Crystals that contain copper: Fermi velocity and density of states near the Fermi level

The table below lists the Fermi velocity and density of states near the Fermi level of 13 crystals that contain copper, calculated with PBEsol in FLEUR. The structures used here come from an earlier relaxation with r2SCAN, not with the method used for these values. The mean atomic mass column does not come from the calculations but from the chemical formula.

```
crystal               mean Fermi velocity (×10⁵ m/s)  DOS within 0.2 eV of the Fermi level (states/eV per atom)  mean atomic mass (u)
Cu3Sn (I4/mmm)                                  9.69                                                       0.24                 77.34
AlCu2Mo (P4/mmm)                                6.38                                                       0.29                 62.51
CuAg (R-3m)                                    12.03                                                       0.29                 85.71
InCu3 (Cu3Au type)                             11.19                                                       0.30                 76.36
Cu2AgSb (F-43m)                                 6.32                                                       0.34                 89.18
GaCuS2 (R-3m)                                   4.20                                                       0.36                 49.35
Cu2Ge (antifluorite)                           10.38                                                       0.38                 66.57
CuSi (CsCl type)                               11.87                                                       0.39                 45.82
Cu2AsCl (P3m1)                                  4.49                                                       0.42                 59.37
CuW (R-3m)                                      5.79                                                       0.62                123.69
CuMo (R-3m)                                     5.76                                                       0.73                 79.75
Ti2CuMo (Heusler)                               3.60                                                       0.80                 63.81
AlCuRh2 (P4/mmm)                                2.73                                                       1.00                 74.09
```

The Fermi velocity ranges from 2.73 ×10⁵ m/s for AlCuRh2 to 12.03 ×10⁵ m/s for CuAg. On the whole, the Fermi velocity tends to be lower where the density of states near the Fermi level is higher. This does not hold for CuSi and AlCu2Mo. Although CuSi has a higher density of states near the Fermi level, 0.39 states/eV per atom against 0.29 states/eV per atom, its Fermi velocity of 11.87 ×10⁵ m/s is higher than the 6.38 ×10⁵ m/s of AlCu2Mo.